## Calculated minimum direct gap, ionisation energy and surface energy of films that contain aluminium

Each row is one of 13 films that contain aluminium, and the columns give its minimum direct gap, ionisation energy and surface energy as calculated with PBE using Quantum ESPRESSO.

| crystal | crystal structure | film | minimum direct gap (eV) | ionisation energy (eV) | surface energy (J/m²) |
|---|---|---|---|---|---|
| Al2InP3(100) | Cmc2_1 | 12.0 Å | 2.134 | 5.72 | 0.769 |
| Al3GaSb2P2(11-20) | R3m | 4.2 Å | 1.832 | 5.43 | 0.421 |
| AlGaInP3(010) | Cm | 8.0 Å | 1.607 | 5.47 | 0.707 |
| Al2GaIn2Sb5(11-20) | R3m | 4.5 Å | 1.348 | 4.94 | 0.339 |
| YAlN2(11-20) | R3m | 5.1 Å | 1.058 | 3.55 | 1.013 |
| AlAgO2(11-20) | R-3m | 8.7 Å | 1.399 | 5.26 | 1.087 |
| AlGa5P6(010) | Cm | 17.5 Å | 1.472 | 5.39 | 0.736 |
| Al4C3(11-20) | R-3m | 5.0 Å | 0.427 | 4.64 | 1.922 |
| MgAl2N2(11-20) | R-3m | 4.5 Å | 0.289 | 3.83 | 1.807 |
| Al2GaAs2P(100) | Imm2 | 8.0 Å | 1.519 | 5.37 | 0.698 |
| InAlN2(100) | Pna2_1 | 8.6 Å | 1.123 | 5.26 | 1.557 |
| Sc2AlN3(010) | Immm | 8.9 Å | 0.689 | 3.84 | 1.002 |
| HfAl2PbO6(11-20) | P-3m1 | 3.5 Å | 2.670 | 5.26 | 0.284 |

HfAl2PbO6(11-20) has the largest minimum direct gap, 2.670 eV, and MgAl2N2(11-20) the smallest, 0.289 eV. Crystals with a higher ionisation energy mostly have a larger minimum direct gap as well. One pair that goes against it is AlGaInP3(010) (ionisation energy 5.47 eV, minimum direct gap 1.607 eV) and HfAl2PbO6(11-20) (ionisation energy 5.26 eV, minimum direct gap 2.670 eV). AlGaInP3(010) has the higher ionisation energy, yet its minimum direct gap is smaller.